Computed band gap and formation energy of selected crystals of 5 elements

The table below gives the band gap and formation energy of 11 crystals of 5 elements, calculated with PBE in VASP. Unlike the other columns, the mean atomic mass is taken from the formula, not calculated. Whether every crystal here can be made is beyond what these calculations show. Some of them exist only on paper.

| crystal | structure | band gap (eV) | mean atomic mass (u) | formation energy (eV/atom) |
|---|---|---|---|---|
| SrCaLi8B4O12 | P2/m | 4.583 | 16.09 | −2.464 |
| Ti8VAlC3N3 | P3m1 | 0.000 | 33.68 | −1.063 |
| NaLiTaNbO6 | C2 | 3.854 | 39.98 | −2.598 |
| K2La2Zr3SnO12 | I4mm | 3.132 | 47.02 | −2.948 |
| SrCaFePbO6 | F-43m | 0.000 | 48.67 | −1.714 |
| BaNaGa2InP4 | P-42m | 0.000 | 59.83 | −0.175 |
| Al5GaSb3As2P | Pm | 0.528 | 62.56 | −0.289 |
| AlGaIn2As2P2 | Cm | 0.590 | 67.27 | −0.319 |
| TaSi2Ge2PbC2 | P2 | 0.000 | 76.70 | 0.486 |
| Al3Ga3Bi2SbAs3 | Cm | 0.000 | 87.88 | −0.182 |
| NaSc3HgSb3As | R3m | 0.239 | 88.74 | −0.351 |

On the whole, the formation energy and the band gap move in opposite directions: a higher formation energy mostly goes with a smaller band gap. One exception is Al5GaSb3As2P. Its formation energy of −0.289 eV/atom is higher than the −1.714 eV/atom of SrCaFePbO6, but its band gap, 0.528 eV, is larger than that of SrCaFePbO6, 0.000 eV. The same kind of exception appears for SrCaLi8B4O12 and K2La2Zr3SnO12. Of the two, SrCaLi8B4O12 has the higher formation energy, −2.464 eV/atom against −2.948 eV/atom, but its band gap is larger: 4.583 eV against 3.132 eV for K2La2Zr3SnO12. Of the crystals listed, 4 contain oxygen. Their mean band gap is 2.892 eV, compared with 0.194 eV for the others.